# Comparing lattice parameter a, formation energy and lattice parameter b among crystals of space group Fmmm that contain fluorine

Using VASP with PBE+U, the lattice parameter a, formation energy and lattice parameter b were calculated for 13 crystals of space group Fmmm that contain fluorine, and the results are gathered in the table. These calculations cannot show whether all of the crystals here can be made, and a few of them exist only on paper so far.

| crystal | a (Å) | formation energy (eV/atom) | b (Å) |
|---|---|---|---|
| Na3Co2F7 | 5.717 | −2.626 | 5.752 |
| K2NaCo2F7 | 5.774 | −2.686 | 5.805 |
| KNa2Co2F7 | 5.770 | −2.672 | 5.805 |
| RbNa2Co2F7 | 5.816 | −2.661 | 5.844 |
| K3Co2F7 | 5.827 | −2.732 | 5.852 |
| Rb2NaCo2F7 | 5.832 | −2.669 | 5.861 |
| Rb2KCo2F7 | 5.885 | −2.717 | 5.910 |
| CsNa2Co2F7 | 5.890 | −2.635 | 5.913 |
| CsK2Co2F7 | 5.944 | −2.696 | 5.964 |
| Cs2KCo2F7 | 5.981 | −2.700 | 6.001 |
| CsRb2Co2F7 | 5.999 | −2.682 | 6.018 |
| Cs2RbCo2F7 | 6.019 | −2.691 | 6.038 |
| Cs3Co2F7 | 6.092 | −2.670 | 6.107 |

Among these crystals, Cs3Co2F7 has the largest lattice parameter a at 6.092 Å, while Na3Co2F7 has the smallest at 5.717 Å. Looking down the table, the crystals with a larger lattice parameter a mostly show a larger lattice parameter b as well. When a single element is replaced by the next heavier member of its group, the lattice parameter a increases each time (KNa2Co2F7 5.770 Å, RbNa2Co2F7 5.816 Å, CsNa2Co2F7 5.890 Å). Splitting the table helps here: the 6 crystals that contain caesium average 5.987 Å in lattice parameter a, the remaining ones 5.803 Å.